Mean nearest-neighbour distance, density of states near the Fermi level and surface energy computed for films with (001) faces

We used VASP with PBEsol to calculate the mean nearest-neighbour distance, density of states near the Fermi level and surface energy of 9 films with (001) faces, and the table summarizes what came out.

| crystal | crystal structure | film | mean nearest-neighbour distance (Å) | DOS within 0.2 eV of the Fermi level (states/eV per atom) | surface energy (J/m²) |
|---|---|---|---|---|---|
| LaBi(001) | rock salt | 16.4 Å | 3.2409 | 0.1 | 0.542 |
| PrAs(001) | rock salt | 5.9 Å | 2.9104 | 4.3 | 0.769 |
| Ga2Cu(001) | P4/mmm | 11.5 Å | 2.5884 | 0.4 | 1.058 |
| Cu(001) | fcc | 10.7 Å | 2.5013 | 0.3 | 1.783 |
| Ti3Sn(001) | Cmcm | 7.0 Å | 2.7803 | 1.8 | 1.836 |
| TaSi2(001) | I4/mmm | 8.2 Å | 2.5446 | 0.4 | 2.175 |
| Co3Pd2(001) | C2/m | 8.2 Å | 2.4415 | 1.2 | 2.301 |
| FeCo3(001) | C2/c | 8.1 Å | 2.4111 | 1.1 | 2.516 |
| Co5Ni(001) | P2/m | 18.0 Å | 2.4159 | 1.1 | 2.580 |

At one end of the range sits LaBi(001), whose mean nearest-neighbour distance is 3.2409 Å, and at the other end sits FeCo3(001), with 2.4111 Å. As a rule, though not in every case, the crystals with a higher surface energy are those with a smaller mean nearest-neighbour distance. Ti3Sn(001) and Ga2Cu(001) run against this tendency. Although the surface energy of Ti3Sn(001) is higher, 1.836 J/m² as against 1.058 J/m², its mean nearest-neighbour distance (2.7803 Å) is larger than that of Ga2Cu(001) (2.5884 Å).